## Computed maximum zone-centre phonon frequency without LO shift, minimum optical phonon frequency and lattice parameter a for selected crystals of space group I-42d that contain arsenic

The values in the table were not taken from experiment but calculated with PET-OMAD-S in UPET: they gave the maximum zone-centre phonon frequency without LO shift, minimum optical phonon frequency and lattice parameter a of 15 crystals of space group I-42d that contain arsenic.

| crystal | max. phonon at Γ, no LO shift (cm⁻¹) | min. optical phonon at Γ (cm⁻¹) | a (Å) |
|---|---|---|---|
| SiPbAs2 | 392 | 23 | 6.919 |
| CdSnAs2 | 222 | 48 | 6.104 |
| CuAsN2 | 694 | 90 | 4.599 |
| CaSiAs2 | 412 | 42 | 6.816 |
| ZnSiAs2 | 388 | 78 | 5.593 |
| CdSiAs2 | 378 | 44 | 5.879 |
| BSi2As | 754 | 143 | 5.079 |
| SiSnAs2 | 380 | 34 | 6.714 |
| GaAlAs2 | 347 | 77 | 5.673 |
| MgSnAs2 | 280 | 56 | 6.086 |
| In2BiAs | 206 | 28 | 6.420 |
| MgSiAs2 | 385 | 66 | 5.916 |
| BeSnAs2 | 528 | 75 | 5.583 |
| ZnSnAs2 | 240 | 58 | 5.843 |
| MgGeAs2 | 286 | 61 | 5.962 |

Crystals with a higher minimum optical phonon frequency mostly had a smaller lattice parameter a, though the tendency was not strict. Comparing CaSiAs2 with In2BiAs gave a counterexample. The minimum optical phonon frequency of CaSiAs2, 42 cm⁻¹, was higher than that of In2BiAs, 28 cm⁻¹, whereas its lattice parameter a, 6.816 Å, was larger than the 6.420 Å found for In2BiAs. In this set, the lattice parameter a ranged from 4.599 Å for CuAsN2 to 6.919 Å for SiPbAs2.